This table collects 11 crystals of three elements together with their volume per atom and minimum optical phonon frequency. The values come from calculations with PBE, run in SIESTA.

```
crystal                volume per atom (Å³)  min. optical phonon at Γ (cm⁻¹)
AlSbAs2 (P-4m2)                        28.9                            50.04
LaZrHf2 (Pmm2)                         25.5                            55.76
GePbS4 (Cmmm)                          24.7                          -117.96
MgHgS2 (P-4m2)                         24.6                            45.73
AuSiAs (half-Heusler)                  20.7                           130.30
CaZn2P2 (P-3m1)                        19.2                            59.79
YIr2Si2 (I4/mmm)                       16.7                           108.66
Sc3GaN4 (P-43m)                        14.0                           200.94
IrRuSi2 (P4/mmm)                       13.2                            97.54
TiSiC2 (P3m1)                          12.0                           198.03
LiInO2 (I4_1/amd)                      11.6                           136.18
```

The largest volume per atom belongs to AlSbAs2 (28.9 Å³), and the smallest to LiInO2 (11.6 Å³). There is a tendency here: a higher minimum optical phonon frequency usually goes along with a smaller volume per atom. AlSbAs2 and GePbS4 go against this. With 50.04 cm⁻¹, AlSbAs2 has the higher minimum optical phonon frequency (for GePbS4 it is -117.96 cm⁻¹), but the volume per atom of AlSbAs2, 28.9 Å³, is larger than that of GePbS4, 24.7 Å³. Likewise, LaZrHf2 has a higher minimum optical phonon frequency than MgHgS2 (55.76 cm⁻¹ and 45.73 cm⁻¹), and still its volume per atom (25.5 Å³) is larger than that of MgHgS2 (24.6 Å³). The crystals that contain silicon, 4 in all, have a mean volume per atom of 15.6 Å³, while the other crystals have a mean of 21.2 Å³.

One thing to know about PBE: it usually overestimates volumes slightly, and so it underestimates densities slightly. Here is how to read a negative phonon frequency in this table: it is an imaginary frequency written with a minus sign. A structure with such a frequency is not stable in this form.